The formation energies of 12 crystals that contain potassium appear in the table that follows. They come from calculations with PBE, carried out in CP2K 2026.2. The mean atomic mass column is obtained from the formula alone, not from the computed results.

```
crystal               mean atomic mass (u)  formation energy (eV/atom)
K2Pb7 (P-3m1)                       169.84                     -0.1098
K2Sn2SbAs (P3m1)                     85.38                     -0.3647
KLiTe2 (P6_3/mmc)                    75.31                     -0.6916
KCu4Se3 (P4/mmm)                     66.27                     -0.3477
KTiTeO (Pmm2)                        57.64                     -1.3853
K2ReCl6 (Fm-3m)                      53.01                     -1.3771
KLaRuO4 (I4mm)                       49.01                     -1.8960
K2ScTa2O8 (P4/mmm)                   47.16                     -2.3842
K3NaCu4Mo4N8 (I-4m2)                 44.52                      0.0621
KCl (CsCl type)                      37.27                     -1.9577
KLaTi2O6 (P4/mmm)                    36.97                     -3.0286
KScZr2O6 (Amm2)                      36.25                     -3.0400
```

At one end of the range of formation energies stands K3NaCu4Mo4N8, with 0.0621 eV/atom. At the other end is KScZr2O6, with -3.0400 eV/atom. Crystals with a higher mean atomic mass tend, on the whole, to have a higher formation energy as well. Compare KLiTe2 with K3NaCu4Mo4N8: KLiTe2 has the higher mean atomic mass, 75.31 u as against 44.52 u, and yet its formation energy (-0.6916 eV/atom) is lower than that of K3NaCu4Mo4N8 (0.0621 eV/atom). Averaged over the 5 crystals that contain oxygen, the formation energy comes to -2.3468 eV/atom, compared with -0.6838 eV/atom for the rest.